# Crystals that contain calcium: calculated band gaps

The table lists the band gaps of 12 crystals that contain calcium, calculated with LDA in SIESTA. These calculations start from structures that had already been relaxed with r2SCAN. The mean atomic mass given for each crystal follows from its formula alone.

```
crystal     structure  mean atomic mass (u)  band gap (eV)
CaCo2O4          Pnma                  31.7          0.195
Ca2ScTaO6      P4/mmm                  40.2          1.858
BaCaZr2O6      P4/mmm                  45.6          3.071
Ba2CaSn3O9      P-3m1                  54.3          0.710
Ca2YPC         P4/mmm                  42.4          0.000
BaCaHf2O6      P4/mmm                  63.0          3.461
CaSn2PbO6      P4/mmm                  58.1          1.150
SrCaSn2O6      P4/mmm                  46.1          1.144
Ca3SiO           Imma                  32.9          0.000
CaRhO3           Cmcm                  38.2          0.000
BaCaTi2O6      P4/mmm                  36.9          1.725
Ba2CaPb3O9      P-3m1                  72.0          0.000
```

The band gap increases steadily through BaCaTi2O6 1.725 eV, BaCaZr2O6 3.071 eV, BaCaHf2O6 3.461 eV, where a single element is exchanged for the next one down the group. In this table there is no clear relation between the mean atomic mass and the band gap. The mean atomic mass of BaCaZr2O6, 45.6 u, is close to that of SrCaSn2O6, 46.1 u. Their band gap, however, is quite different, at 3.071 eV and 1.144 eV. Crystals that contain barium, of which there are 5, have a mean band gap of 1.793 eV. The rest average 0.621 eV.